## Results for crystals that contain oxygen: net spin moments per atom

The table lists the net spin moments per atom of 15 crystals that contain oxygen, calculated with WC in GPAW 26.7.0. The crystal structures had been relaxed beforehand with PBE. Only the mean atomic mass is taken directly from the formula.

| crystal | structure | mean atomic mass (u) | net moment per atom (μB) |
|---|---|---|---|
| Li4MnFe3As4O16 | Pm | 28.8 | 0.61 |
| CrFeO3 | R-3 | 31.2 | 0.40 |
| TaFeSn2O6 | P4/mmm | 57.0 | 0.39 |
| NbV2MoO8 | Pmmm | 34.9 | 0.30 |
| Ta2NbVO8 | Cmm2 | 52.8 | 0.26 |
| Sr2HfRuO6 | P4/mmm | 55.1 | 0.18 |
| TiVO4 | Cmcm | 27.1 | 0.15 |
| TlNiO3 | R3c | 62.2 | 0.09 |
| Ti3VO8 | Cm | 26.9 | 0.08 |
| SrRuO3 | P4/mmm | 47.3 | 0.00 |
| Mn2O3 | R-3c | 31.6 | 0.00 |
| MgCr2O4 | Cmcm | 27.5 | 0.00 |
| GaFeO3 | R-3 | 34.7 | 0.00 |
| FeHO2 | Pnma | 22.2 | 0.00 |
| Fe2O3 | R-3c | 31.9 | 0.00 |

No clear relation between net spin moment per atom and mean atomic mass emerges from the table.